# Bulk modulus, shear modulus and maximum zone-centre phonon frequency without LO shift of crystals of space group Cc

For each of 8 crystals of space group Cc, the workflow calculated the bulk modulus, shear modulus and maximum zone-centre phonon frequency without LO shift with MACE-MPA-0, using MACE. The results are collected in the following table.

```
crystal   bulk modulus (GPa)  shear modulus (GPa)  max. phonon at Γ, no LO shift (cm⁻¹)
Ca2MgTe3               30.05                 7.90                                 222.5
Na4PbO3                26.36                12.51                                 504.3
YNbMn2O6              101.98                23.70                                 662.3
HfGeN2O                44.23                23.14                                 685.4
SrGa2O4                64.81                35.94                                 721.4
Ge2CSO                 43.20                29.56                                 749.8
AlInO3                 82.78                38.46                                 757.1
Si2PbN4               161.87                62.13                                 848.6
```

- Among all entries, Si2PbN4 shows the highest maximum zone-centre phonon frequency without LO shift and Ca2MgTe3 the lowest maximum zone-centre phonon frequency without LO shift, with values of 848.6 cm⁻¹ and 222.5 cm⁻¹ respectively.
- As a broad tendency, the crystals with a higher maximum zone-centre phonon frequency without LO shift are also the ones with a higher shear modulus, though not in every case.
- One exception is HfGeN2O compared with YNbMn2O6. Although the maximum zone-centre phonon frequency without LO shift of HfGeN2O is higher, at 685.4 cm⁻¹ against 662.3 cm⁻¹, its shear modulus of 23.14 GPa is lower than the 23.70 GPa of YNbMn2O6.